Minimum direct gap, minimum optical phonon frequency and maximum zone-centre phonon frequency without LO shift for a set of crystals that contain aluminium

The table lists minimum direct gap, minimum optical phonon frequency and maximum zone-centre phonon frequency without LO shift for 19 crystals that contain aluminium, calculated with PBEsol+D3(BJ) in SIESTA 5.4.2.

| crystal | structure | minimum direct gap (eV) | min. optical phonon at Γ (cm⁻¹) | max. phonon at Γ, no LO shift (cm⁻¹) |
|---|---|---|---|---|
| GaAlSb2 | P-4m2 | 0.69 | 52.93 | 341.17 |
| AlInSbAs | P-4m2 | 0.19 | 39.02 | 346.11 |
| AlHgAsSe | R3m | 0.49 | 33.05 | 364.90 |
| AlGa2SbAs2 | I-4m2 | 0.42 | 54.85 | 366.76 |
| Al2GaSb2As | P3m1 | 0.31 | 40.75 | 366.98 |
| Al2SbAs | R3m | 0.59 | 53.08 | 371.59 |
| ZnAlAsSe | R3m | 1.68 | 56.37 | 385.01 |
| AlInSbP | P-4m2 | 0.23 | 42.82 | 386.36 |
| AlInSbP | Pmm2 | 0.45 | 59.58 | 394.89 |
| Al2AsP | R3m | 2.14 | 80.80 | 436.25 |
| Al3As2P | Imm2 | 1.48 | 88.78 | 438.19 |
| AlIn5P6 | P3m1 | 1.08 | 33.89 | 441.89 |
| Al5As2P3 | I-4m2 | 1.40 | 76.93 | 466.46 |
| Al2SeS | R3m | 2.39 | 71.30 | 489.24 |
| AlBSbP | R3m | 1.66 | 93.11 | 699.95 |
| Al2InN3 | I-4m2 | 1.93 | 151.47 | 718.28 |
| GaAlN2 | R3m | 2.84 | 173.41 | 727.58 |
| LuAl3O6 | R3 | 5.02 | 148.95 | 755.18 |
| Al2GaN3 | I-4m2 | 3.38 | 208.11 | 780.06 |

- The minimum direct gap is largest for LuAl3O6 (5.02 eV) and smallest for AlInSbAs (0.19 eV).
- Crystals with a higher maximum zone-centre phonon frequency without LO shift tend to have a larger minimum direct gap.
- Not every pair fits. Although the maximum zone-centre phonon frequency without LO shift of AlInSbP (P-4m2) is higher than that of GaAlSb2 (386.36 cm⁻¹, 341.17 cm⁻¹), its minimum direct gap, 0.23 eV, is smaller than the 0.69 eV of GaAlSb2.

Calculations of this kind do not show whether all of these crystals can be made. Some exist only on paper.